### Table of refractive index at 589 nm with excitons and energy of the first bright exciton for crystals that contain oxygen

Using VASP with HSE06+BSE, the refractive index at 589 nm with excitons and energy of the first bright exciton were computed for 14 crystals that contain oxygen. The table below summarises the results. Before these calculations, the structures had been relaxed using HSE06. The mean atomic mass was determined from the chemical formula and not from the calculations.

| crystal | structure | mean atomic mass (u) | refractive index at 589 nm, with excitons | first bright exciton (eV) |
|---|---|---|---|---|
| Li6PBrO5 | F-43m | 17.89 | 1.8 | 6.2 |
| Ca3V2O8 | C2/m | 26.93 | 2.0 | 4.0 |
| ZrSiO4 | I4_1/amd | 30.55 | 2.0 | 5.8 |
| ZrSiO4 | F-43m | 30.55 | 1.6 | 5.0 |
| V2Zn2O7 | C2/m | 31.33 | 2.2 | 2.9 |
| YVO4 | I4_1/a | 33.97 | 2.3 | 3.9 |
| Zr2SiGeO8 | I-4m2 | 34.26 | 2.1 | 5.9 |
| AsNO | I2_12_12_1 | 34.98 | 2.0 | 3.7 |
| SnSiO4 | P321 | 35.13 | 1.7 | 2.8 |
| ZrO2 | I4_1/amd | 41.07 | 2.1 | 5.3 |
| YAsO3 | R3m | 42.36 | 2.0 | 4.9 |
| Y2O3 | R-3c | 45.16 | 2.0 | 5.5 |
| SrZrO3 | Imma | 45.37 | 2.1 | 4.8 |
| YTaO4 | P2/c | 55.64 | 2.2 | 5.5 |

The values did not reveal any clear connection between the refractive index at 589 nm with excitons and the energy of the first bright exciton.